# Results for crystals that contain chlorine: volume per atom, band gap and formation energy

This entry gives the calculated volume per atom, band gap and formation energy for 17 crystals that contain chlorine, obtained with PBEsol in GPAW 26.7.0.

| crystal | structure | volume per atom (Å³) | band gap (eV) | formation energy (eV/atom) |
|---|---|---|---|---|
| Ca6As2Br3Cl3 | P4mm | 27.57 | 1.58 | −1.9714 |
| KCl | CsCl type | 25.94 | 4.99 | −1.9504 |
| Cs2NaGaCl6 | R-3m | 27.72 | 3.22 | −1.7222 |
| K3GaCl6 | Fm-3m | 28.58 | 3.45 | −1.6498 |
| MgTlCl3 | P6_3/mmc | 24.62 | 4.20 | −1.5396 |
| Cs2AlInBr4Cl2 | I4/mmm | 32.97 | 2.00 | −1.5285 |
| CsSnCl3 | Pnma | 30.83 | 3.02 | −1.4988 |
| CsRbGe2Cl6 | Pm | 31.19 | 3.59 | −1.3844 |
| CsTiI2Cl | P4/mmm | 33.01 | 0.00 | −1.3261 |
| NaTlCl2 | P4/mmm | 23.59 | 2.68 | −1.3257 |
| CsRbInAuCl6 | F-43m | 27.79 | 0.00 | −1.3118 |
| Li6HS2Cl | C2 | 17.01 | 3.15 | −1.1140 |
| MgCdAsCl | P-6m2 | 24.90 | 0.00 | −0.6671 |
| RbSn2PCl6 | P4/mmm | 29.96 | 0.00 | −0.6270 |
| PdCl2 | Pnnm | 25.01 | 0.61 | −0.4909 |
| SnPbSbCl | Amm2 | 29.02 | 0.00 | −0.2650 |
| Au2AsCl | R3m | 23.04 | 0.00 | 0.1034 |

At 33.01 Å³, the volume per atom of CsTiI2Cl is the largest in the table. The smallest volume per atom belongs to Li6HS2Cl, with 17.01 Å³. The volume per atom and the formation energy show no clear relation in this table.